This table presents the maximum gap near the Fermi level and maximum atomic spin moment of 6 point defects in crystals that contain silicon. The values were computed with PBEsol using GPAW 26.7.0. The underlying structures are those obtained from an earlier relaxation with r2SCAN.

```
crystal   crystal structure                      defect  max. gap near the Fermi level (eV)  max. spin moment of an atom (μB)
SiC                      Cm  Sb-doped, cell of 32 atoms                               1.113                             0.101
SiO2                   C2/c   H-doped, cell of 36 atoms                               3.288                             0.274
In2Si2O7               C2/m  As-doped, cell of 44 atoms                               0.584                             0.282
SnSiO4                 Cmmm                       25% N                               0.512                             0.320
ZnSiO3                  R-3  Au-doped, cell of 40 atoms                               1.813                             0.494
Si3Ge3N8                 C2  Nb-doped, cell of 28 atoms                               2.166                             0.608
```

In these data the maximum gap near the Fermi level shows no consistent dependence on the maximum atomic spin moment.